This table collects calculated band gap, formation energy, mean nearest-neighbour distance and density for 10 crystals that contain antimony, obtained with r2SCAN+D3(BJ) as implemented in VASP.

| crystal | structure | band gap (eV) | formation energy (eV/atom) | mean nearest-neighbour distance (Å) | density (g/cm³) |
|---|---|---|---|---|---|
| PbSb | P4/mmm | 0.000 | 0.076 | 3.104 | 8.90 |
| Mg2SbTe2 | P6_3/mmc | 0.000 | -0.345 | 2.865 | 5.06 |
| BSbP2 | P3m1 | 0.000 | 0.228 | 2.148 | 4.59 |
| PtSb2 | P-3m1 | 0.000 | -0.362 | 2.681 | 10.46 |
| Sb2AsS2 | C2/m | 0.328 | -0.260 | 2.462 | 5.22 |
| Bi2Sb4Te8Se | Cm | 0.467 | -0.191 | 2.991 | 6.76 |
| InSbS | C2/m | 1.127 | -0.463 | 2.626 | 5.04 |
| Rb2KAu3Sb2 | R-3m | 1.326 | -0.508 | 3.046 | 6.81 |
| SbAsS2I2 | Pmc2_1 | 1.706 | -0.418 | 2.585 | 4.93 |
| CaSbAsO6 | P312 | 3.889 | -2.086 | 1.919 | 4.99 |

Taking only the 3 crystals that contain arsenic, the mean band gap comes to 1.974 eV. The remaining crystals give 0.417 eV. On the whole, the band gap runs against the formation energy, with a higher formation energy usually accompanied by a smaller band gap. For Bi2Sb4Te8Se and PtSb2, the tendency is reversed. Although Bi2Sb4Te8Se has the higher formation energy (-0.191 eV/atom against -0.362 eV/atom), its band gap of 0.467 eV is larger than that of PtSb2, 0.000 eV.